# The band gaps of crystals of space group P4/mmm that contain oxygen from calculation

The band gaps reported here for 9 crystals of space group P4/mmm that contain oxygen are calculated values. I obtained them with HSE03, as implemented in the unnamed plane-wave code, and list them in the table. All calculations start from structures that I relaxed previously with PBEsol. I obtained the mean atomic mass from the chemical formula alone, not from the calculations.

```
crystal,mean atomic mass (u),band gap (eV)
Ba2ZrTiO6,50.97,3.55
Sr2TiSnO6,43.78,3.20
SrTi2SnO6,39.81,2.33
Sr2ZrHfO6,54.09,4.79
Ba2NbBiO6,67.25,0.00
Ba2TaSnO6,67.03,0.00
Ba2ZrHfO6,64.04,4.61
Ca2ZrHfO6,44.59,4.80
Mg2ZrHfO6,41.43,1.81
```

Along Mg2ZrHfO6 1.81 eV, Ca2ZrHfO6 4.80 eV, Sr2ZrHfO6 4.79 eV, Ba2ZrHfO6 4.61 eV, where one element descends its group, the band gap follows no single direction. The band gap and the mean atomic mass show no consistent relation across these crystals. Averaged over the 5 crystals that contain zirconium, the band gap is 3.91 eV. For the other crystals the mean is 1.38 eV.